**Crystals of three elements: calculated mean nearest-neighbour distance and formation energy**

This screening covered 9 crystals of three elements. Their mean nearest-neighbour distance and formation energy were computed with r2SCAN in VASP and are collected in the table.

```
crystal   structure  mean nearest-neighbour distance (Å)  formation energy (eV/atom)
Hf3NbO8        P2/m                                2.057                      -3.581
Hf3NbO8        Amm2                                2.040                      -3.544
NaAgO        P4/nmm                                2.391                      -0.688
Al2AsP       Pmn2_1                                2.391                      -0.686
TiWC           P3m1                                2.119                      -0.553
CuBiBr4        R-3m                                2.539                      -0.532
CdHg2S3      Cmc2_1                                2.554                      -0.392
In2Ni3Au     P6/mmm                                2.593                      -0.049
ZnSiPb     P6_3/mmc                                2.919                       0.585
```

- Sorting the table by formation energy shows the mean nearest-neighbour distance mostly increasing along with it.
- The trend has exceptions. TiWC has a higher formation energy than NaAgO (-0.553 eV/atom against -0.688 eV/atom), yet its mean nearest-neighbour distance, 2.119 Å, is smaller than that of NaAgO, 2.391 Å.
- ZnSiPb has the highest formation energy in the set, at 0.585 eV/atom, while the lowest formation energy belongs to Hf3NbO8 (P2/m), at -3.581 eV/atom.
- The 3 crystals that contain oxygen have a mean formation energy of -2.604 eV/atom, compared with -0.271 eV/atom for the rest.